For 6 crystals of space group Pm-3m that contain oxygen, the bulk modulus and maximum zone-centre phonon frequency without LO shift were calculated in VASP 6.6.1 at the BEEF-vdW level and are listed below.

| crystal | bulk modulus (GPa) | max. phonon at Γ, no LO shift (cm⁻¹) |
|---|---|---|
| Sr3InO | 36 | 215 |
| Ba3InO | 31 | 147 |
| Y3ScO | 67 | 302 |
| Y3AlO | 85 | 405 |
| Y3GaO | 84 | 415 |
| Y3InO | 81 | 372 |

As a general tendency, a higher maximum zone-centre phonon frequency without LO shift goes with a higher bulk modulus in this table. Compare Y3GaO with Y3AlO. The maximum zone-centre phonon frequency without LO shift of Y3GaO is higher (415 cm⁻¹ against 405 cm⁻¹), yet its bulk modulus (84 GPa) is lower than that of Y3AlO (85 GPa).